### Table of maximum shift of a host atom, density of states near the Fermi level and outward shift of the neighbours for point defects in crystals that contain niobium

Using VASP with r2SCAN, we computed the maximum shift of a host atom, density of states near the Fermi level and outward shift of the neighbours of 14 point defects in crystals that contain niobium. The results are listed in the table.

| crystal | crystal structure | defect | max. shift of a host atom (Å) | DOS within 0.4 eV of the Fermi level (states/eV per atom) | mean outward shift of neighbours (Å) |
|---|---|---|---|---|---|
| Nb2CN | R-3m | C-on-N antisite, cell of 28 atoms | 0.0 | 0.319 | -0.045 |
| NbMoC2 | Pmm2 | Mo vacancy, cell of 31 atoms | 0.2 | 0.467 | 0.183 |
| TiNbCN | P4/mmm | N vacancy, cell of 31 atoms | 0.1 | 0.388 | 0.108 |
| TiTa2NbAl12 | Pmmm | Ta-on-Al antisite (site 2 of 6), cell of 32 atoms | 0.1 | 0.271 | 0.023 |
| Ba2TiNbO6 | P4/mmm | O vacancy (next to 2 Ti), cell of 29 atoms | 0.1 | 0.323 | 0.131 |
| TaNb3O8 | Cmmm | Nb vacancy (site 2 of 2), cell of 23 atoms | 0.3 | 0.215 | 0.155 |
| NbAl10Mo | P312 | Al vacancy (site 5 of 5), cell of 35 atoms | 0.1 | 0.467 | -0.007 |
| TaNbW2 | Pmmm | Nb vacancy, cell of 31 atoms | 0.1 | 0.706 | -0.075 |
| Nb7MoN8 | Pmm2 | Nb vacancy (site 2 of 5), cell of 31 atoms | 0.1 | 0.277 | 0.045 |
| Nb6AlIn | Pm-3 | Al vacancy, cell of 31 atoms | 0.1 | 1.159 | 0.059 |
| Nb3CN2 | Immm | C-on-N antisite, cell of 30 atoms | 0.1 | 0.373 | -0.077 |
| NbCr2MoN2 | P4mm | N vacancy (next to 1 Cr, 4 Mo and 1 Nb), cell of 23 atoms | 0.2 | 0.449 | -0.134 |
| Hf2Nb2PC2N | I4/mmm | N-on-P antisite, cell of 32 atoms | 0.2 | 0.392 | -0.141 |
| ZrNbCN | P3m1 | Zr vacancy, cell of 35 atoms | 0.1 | 0.289 | 0.081 |

The density of states near the Fermi level ranged from 0.215 states/eV per atom for the Nb vacancy in TaNb3O8 to 1.159 states/eV per atom for the Al vacancy in Nb6AlIn. No clear relation between density of states near the Fermi level and outward shift of the neighbours could be seen in this table. Although the density of states near the Fermi level of the N vacancy in TiNbCN (0.388 states/eV per atom) was very close to that of the N-on-P antisite in Hf2Nb2PC2N (0.392 states/eV per atom), the outward shift of the neighbours was clearly different: 0.108 Å for the N vacancy in TiNbCN and -0.141 Å for the N-on-P antisite in Hf2Nb2PC2N.